Computed values: mean nearest-neighbour distance and density of crystals that contain oxygen

In this example, ABINIT and PBEsol+U were used to calculate the mean nearest-neighbour distance and density for 15 crystals that contain oxygen, and the results are collected in the table below. The column with the mean atomic mass is worked out from the formula and is not an output of the calculations.

| crystal | mean nearest-neighbour distance (Å) | density (g/cm³) | mean atomic mass (u) |
|---|---|---|---|
| TiO2 (P4_2/nmc) | 1.917 | 4.540 | 26.6 |
| TiO2 (rutile) | 1.960 | 4.193 | 26.6 |
| ZrTiO4 (I4_1md) | 1.977 | 4.842 | 33.8 |
| TiSnO4 (Cmmm) | 1.989 | 5.622 | 38.4 |
| SnO2 (P4_2/nmc) | 2.029 | 7.338 | 50.2 |
| HfO2 (P4_2/nmc) | 2.061 | 10.766 | 70.2 |
| SnO2 (rutile) | 2.064 | 6.872 | 50.2 |
| ZrO2 (P4_2/nmc) | 2.073 | 6.156 | 41.1 |
| SrTiO3 (I4/mcm) | 2.092 | 5.109 | 36.7 |
| PbTiO3 (cubic perovskite) | 2.133 | 8.234 | 60.6 |
| BaSrTi2O6 (Fm-3m) | 2.142 | 5.585 | 41.7 |
| BaTiO3 (cubic perovskite) | 2.164 | 6.063 | 46.6 |
| HfPbO3 (cubic perovskite) | 2.226 | 10.361 | 86.7 |
| BaSnO3 (cubic perovskite) | 2.234 | 7.183 | 60.8 |
| BaZrO3 (cubic perovskite) | 2.266 | 6.260 | 55.3 |

The largest mean nearest-neighbour distance belongs to BaZrO3, at 2.266 Å. At the other end sits TiO2 (P4_2/nmc), whose mean nearest-neighbour distance of 1.917 Å is the smallest in the table. As a general pattern, the mean nearest-neighbour distance tends to be larger where the mean atomic mass is higher. Some crystals may not follow it. Exceptions do occur, such as HfO2 compared with BaTiO3. With 70.2 u against 46.6 u, HfO2 has the higher mean atomic mass, but its mean nearest-neighbour distance (2.061 Å) is smaller than that of BaTiO3 (2.164 Å). Here is a series in which only one element moves down its group: TiO2 (P4_2/nmc) 1.917 Å, ZrO2 2.073 Å, HfO2 2.061 Å. The mean nearest-neighbour distance neither rises nor falls all the way through.